For 18 crystals that contain hafnium, the table reports the minimum optical phonon frequency, maximum zone-centre phonon frequency without LO shift and mean nearest-neighbour distance. All entries come from SevenNet-0 calculations that we run in SevenNet 0.13.0.

```
crystal        structure  min. optical phonon at Γ (cm⁻¹)  max. phonon at Γ, no LO shift (cm⁻¹)  mean nearest-neighbour distance (Å)
HfZnSb      half-Heusler                               92                                147.51                                2.882
HfFeIr6            Fm-3m                               36                                185.81                                2.753
ZrHfSi4             P2/c                               75                                299.08                                2.596
Zr2HfN3           I4/mmm                               96                                444.40                                2.268
HfTiPC            P4/mmm                             −289                                446.27                                2.422
HfNbPb2O6           Pmm2                              −38                                566.55                                2.153
Hf2Ta3C5            C2/m                               77                                584.53                                2.244
HfZnN2              P3m1                               81                                627.38                                2.049
HfWN2              P-3m1                               64                                653.36                                2.209
HfGeO4             P-4m2                             −128                                702.85                                1.963
HfTi2VO8            C2/m                             −140                                738.92                                1.965
Hf3Ge3N8              R3                               76                                765.75                                1.908
SrHfTi2O6         P4/mmm                             −188                                765.82                                2.082
HfSiC2            Pmc2_1                               75                                769.79                                1.947
Sr3Hf2SnO9         P-3m1                             −110                                805.48                                2.235
KScHf2O6          P4/mmm                             −264                                826.28                                2.189
Mg3ZrHf2O9        P4/mmm                             −239                                843.06                                2.203
Hf2GeO6             C222                              −64                                963.52                                1.839
```

The mean nearest-neighbour distance and the maximum zone-centre phonon frequency without LO shift run in opposite directions: where the mean nearest-neighbour distance is larger, the maximum zone-centre phonon frequency without LO shift is usually lower. The trend does not hold for Sr3Hf2SnO9 and HfZnN2. Although the mean nearest-neighbour distance of Sr3Hf2SnO9 is larger (2.235 Å against 2.049 Å), its maximum zone-centre phonon frequency without LO shift is higher (805.48 cm⁻¹ against 627.38 cm⁻¹).

Where the table gives a negative phonon frequency, the frequency is imaginary, and the structure is not stable in this form. Whether all of these crystals can be prepared remains open from such calculations, since some exist only on paper.